# Calculated density and mean nearest-neighbour distance for crystals that contain chromium

Using SIESTA at the PBE level, we computed the density and mean nearest-neighbour distance of 16 crystals that contain chromium. The table collects these results. The mean atomic mass is included for comparison. It is taken from the formula and does not depend on the calculations.

```
crystal,structure,density (g/cm³),mean atomic mass (u),mean nearest-neighbour distance (Å)
CrAlB3,Cm,4.0,22.28,1.96
MgCrF4,Cmmm,3.4,25.38,2.02
Cr2O3,R-3c,5.1,30.40,1.98
CrC,rock salt,6.3,32.00,2.03
Cr2NiO4,Imma,5.2,32.38,1.97
NaCrS2,R-3m,3.2,34.78,2.54
TiCr3Al2C2,P3m1,5.0,35.23,2.16
CrS2,Pnnm,4.5,38.71,2.27
CrMoN2,P-3m1,7.9,43.99,2.09
CrRe2MoO12,I4/mmm,5.6,44.52,1.85
CrIrO4,Cmmm,8.3,51.37,1.93
Cr2WMoN4,P3m1,9.9,54.98,2.09
CrWN2,P6_3/mmc,11.7,65.96,2.11
Cr3In2,R-3m,7.7,77.13,2.49
CrW3N4,P3m1,11.7,82.44,1.95
SrCaCr2Bi4,P4mm,7.5,133.45,3.14
```

Compare the mean atomic mass with the density: where one is higher, the other is usually higher too. A counterexample is found in CrS2 and CrC: 38.71 u against 32.00 u in mean atomic mass, so CrS2 has the higher mean atomic mass, but 4.5 g/cm³ against 6.3 g/cm³ in density, so its density is lower. The lower density of CrS2 comes from how much space its atoms occupy. Its volume per atom is 14.4 Å³, compared with 8.4 Å³ for CrC, and this outweighs its heavier atoms. Because density is mean atomic mass over volume per atom, nothing more is needed to explain the result. If we take only the 3 crystals that contain tungsten, we find a mean density of 11.1 g/cm³, compared with 5.7 g/cm³ for all others.